## Calculated minimum optical phonon frequency, maximum zone-centre phonon frequency without LO shift and mean nearest-neighbour distance for crystals of three elements

The table lists minimum optical phonon frequency, maximum zone-centre phonon frequency without LO shift and mean nearest-neighbour distance for 17 crystals of three elements. All values were calculated with PET-OMAD-S in UPET.

```
crystal,min. optical phonon at Γ (cm⁻¹),"max. phonon at Γ, no LO shift (cm⁻¹)",mean nearest-neighbour distance (Å)
SiSn6C5 (Cm),-386,1577.43,2.002
HgPb2H6 (I4/mmm),-516,1279.98,2.079
Y2Si2O7 (C2/m),111,1052.55,1.746
ReW3O12 (Cm),-28,1003.38,1.842
TaNb3C4 (P-6m2),125,659.65,2.127
Hf2TaC3 (Immm),138,645.66,2.255
YGaN2 (P-4m2),159,590.97,2.064
ZrGeN2 (P-6m2),-127,519.64,2.272
In8AsP7 (Cm),39,435.10,2.402
LiZrPt2 (Heusler),94,375.55,2.742
Pt6Si2Ge (Fmmm),53,360.68,2.473
CdSnP2 (R3m),49,332.59,2.498
Cs2PtCl4 (P4/mmm),53,330.33,2.639
ZnAl2Pt (P-3m1),98,269.00,2.526
SrHg4S5 (R-3m),-127,252.16,2.759
MgCd5As4 (P-42m),-61,240.61,2.714
Ge5Sn2Pb3 (R3m),16,208.87,2.685
```

As a rule, a larger mean nearest-neighbour distance comes with a lower maximum zone-centre phonon frequency without LO shift. The rule is not strict. Compare LiZrPt2 with ZnAl2Pt. LiZrPt2 has the larger mean nearest-neighbour distance: 2.742 Å against 2.526 Å. Its maximum zone-centre phonon frequency without LO shift is higher, though: 375.55 cm⁻¹ against 269.00 cm⁻¹.

HgPb2H6 and YGaN2 have nearly the same mean nearest-neighbour distance: 2.079 Å and 2.064 Å. Their maximum zone-centre phonon frequency without LO shift differs clearly: 1279.98 cm⁻¹ against 590.97 cm⁻¹. SrHg4S5 has the largest mean nearest-neighbour distance, at 2.759 Å. Y2Si2O7 has the smallest, at 1.746 Å.

Look for negative values in the phonon table. Each one is an imaginary frequency. Where one appears, the structure is not stable in this form.